### Minimum optical phonon frequency, mean nearest-neighbour distance and maximum zone-centre phonon frequency without LO shift of crystals that contain bismuth

Calculated minimum optical phonon frequency, mean nearest-neighbour distance and maximum zone-centre phonon frequency without LO shift of 6 crystals that contain bismuth are given below. Method: r2SCAN+D3(BJ). Program: VASP.

| crystal | structure | min. optical phonon at Γ (cm⁻¹) | mean nearest-neighbour distance (Å) | max. phonon at Γ, no LO shift (cm⁻¹) |
|---|---|---|---|---|
| BiSbS3 | R3m | 45.0 | 2.731 | 282 |
| BiSbSe3 | R3m | 45.6 | 2.857 | 200 |
| BiTeBr | Pnma | 18.5 | 3.007 | 154 |
| Bi2S3 | R-3m | 41.3 | 2.773 | 271 |
| BiTeCl | P6_3mc | 19.7 | 2.986 | 197 |
| BiSbTe2Se | P2/m | 40.7 | 3.001 | 174 |

The order by mean nearest-neighbour distance is the exact reverse of the order by maximum zone-centre phonon frequency without LO shift. The largest mean nearest-neighbour distance belongs to BiTeBr, at 3.007 Å. The smallest belongs to BiSbS3, at 2.731 Å.